We calculated the densities of states near the Fermi level of 10 crystals that contain phosphorus with r2SCAN in VASP 6.6.1 and list the results below. Geometries come from a separate, earlier relaxation with PBE. The mean atomic mass is not a calculated result but follows directly from the chemical formula.

```
crystal    structure  mean atomic mass (u)  DOS within 0.2 eV of the Fermi level (states/eV per atom)
Li5InP        P4/mmm                 25.78                                                      0.441
MnCuP         P4/nmm                 49.82                                                      0.173
GaSb2AsP2       P3m1                 75.02                                                      0.181
CsSbP2         Fd-3m                 79.15                                                      0.916
BaRu2P2       I4/mmm                 80.28                                                      0.325
TaVAsP          Imm2                 84.45                                                      0.335
Ta3VP4          Pmm2                 89.71                                                      0.178
YPbPSe        P4/mmm                101.51                                                      0.025
Cd3Hg3P4       P-42m                106.29                                                      0.219
Au2PbBiP        Amm2                168.22                                                      0.407
```

No consistent trend links the density of states near the Fermi level to the mean atomic mass here. No crystal in the table exceeds CsSbP2 in density of states near the Fermi level, at 0.916 states/eV per atom, and none falls below YPbPSe, at 0.025 states/eV per atom. CsSbP2 and BaRu2P2 have nearly the same mean atomic mass, 79.15 u and 80.28 u, but clearly different values of density of states near the Fermi level, 0.916 states/eV per atom and 0.325 states/eV per atom.

Whether every crystal listed here can actually be made is not settled by such calculations, and some are known only on paper.